# Point defects in crystals that contain vanadium, calculated maximum atomic spin moment and distance to the site's neighbours

Calculated maximum atomic spin moment and distance to the site's neighbours of 9 point defects in crystals that contain vanadium (PBEsol, GPAW).

| crystal | crystal structure | defect | max. spin moment of an atom (μB) | mean distance to neighbours (Å) |
|---|---|---|---|---|
| V2InC | P6_3/mmc | 25% Cl, +1.5% biaxial strain in the (0001) plane | 0.84 | 2.5153 |
| ScVSi2S2 | P4mm | In-doped, cell of 24 atoms | 0.40 | 2.6984 |
| V3Al3N8 | R3 | 12.5% C | 0.19 | 1.9066 |
| VMoO5 | P4/n | 10% N | 0.47 | 1.5820 |
| V3Al | Pm-3n | 12.5% Ga | 0.19 | 2.6628 |
| VZn2BAs4 | I-4 | Ge-doped, cell of 32 atoms | 0.29 | 2.4362 |
| Hf2TiVN4 | Cmmm | 25% Zr | 1.10 | 2.1963 |
| NbVO4 | P-42_1m | 12.5% H | 1.89 | 2.1132 |
| VCuSeS | Pmm2 | 25% Cd | 1.89 | 2.5239 |

With distance to the site's neighbours values of 2.5153 Å and 2.5239 Å, V2InC with 25% Cl and VCuSeS with 25% Cd are close, yet their maximum atomic spin moment differs clearly: 0.84 μB against 1.89 μB. Here the distance to the site's neighbours says little about the maximum atomic spin moment.